Table of crystals that contain boron with their computed density and formation energy

What you see in the table are the density and formation energy of 8 crystals that contain boron, calculated with PET-MAD-S 1.6+D3(BJ) using UPET. Unlike the other columns, the mean atomic mass is fixed by the formula alone.

| crystal | density (g/cm³) | formation energy (eV/atom) | mean atomic mass (u) |
|---|---|---|---|
| AlB7N8 (Pmm2) | 2.212 | -1.239 | 13.42 |
| AlB5N6 (Amm2) | 2.211 | -1.161 | 13.76 |
| B4PN3 (R-3m) | 2.109 | -0.841 | 14.53 |
| B8AsPN6 (Pmm2) | 2.597 | -0.445 | 17.28 |
| Al2InBN4 (Cm) | 4.832 | -0.647 | 29.45 |
| VBS4 (I-4) | 2.620 | -0.593 | 31.67 |
| AlB5Sb3N3 (C2) | 3.696 | 0.129 | 40.69 |
| AlB7As8 (Imm2) | 3.758 | 0.372 | 43.88 |

The density is highest for Al2InBN4 (4.832 g/cm³) and lowest for B4PN3 (2.109 g/cm³). If you sort by mean atomic mass, the density tends to climb along with it. It is a tendency, not a strict rule. B4PN3 and AlB7N8 go against the trend. B4PN3 has the higher mean atomic mass of the two (14.53 u versus 13.42 u), but its density of 2.109 g/cm³ is lower than the 2.212 g/cm³ we get for AlB7N8. Here B4PN3 has heavier atoms than AlB7N8 and is still less dense. The explanation is the volume: each atom of B4PN3 takes 11.438 Å³, each atom of AlB7N8 only 10.074 Å³. Density is mean atomic mass divided by volume per atom, so nothing else is needed. Group the crystals into those that contain aluminium, 5 of them, and the others. The mean density is 3.342 g/cm³ for the first group and 2.442 g/cm³ for the second.